**Table of crystals that contain rubidium with Poisson's ratio and band gap**

The table below lists the Poisson's ratio and band gap of 12 crystals that contain rubidium, all calculated with PBE in the unnamed code.

| crystal | structure | Poisson's ratio | band gap (eV) |
|---|---|---|---|
| Rb2TaCl6 | Fm-3m | 0.28 | 0.000 |
| RbLi2Au3 | P-3m1 | 0.31 | 0.000 |
| Rb2WCl6 | Fm-3m | 0.29 | 0.000 |
| Cs3Rb2Ca2As3 | Imm2 | 0.26 | 0.180 |
| Cs4RbCa2As3 | I4/mmm | 0.26 | 0.253 |
| Rb2LiAu3 | P-3m1 | 0.29 | 0.279 |
| Rb2P3 | Fmmm | 0.27 | 0.751 |
| Rb2NiO2 | I4/mmm | 0.29 | 1.090 |
| RbNiCl3 | P6_3/mmc | 0.37 | 1.170 |
| CsRb3K2Br6 | Cmmm | 0.31 | 3.917 |
| Cs2Rb3KBr6 | Cmmm | 0.29 | 3.978 |
| RbCl | rock salt | 0.27 | 4.834 |

Poisson's ratio and band gap don't seem to be connected in any obvious way here.

Bear in mind that some of these crystals exist only on paper, and calculations of this kind cannot tell whether all of them can be made.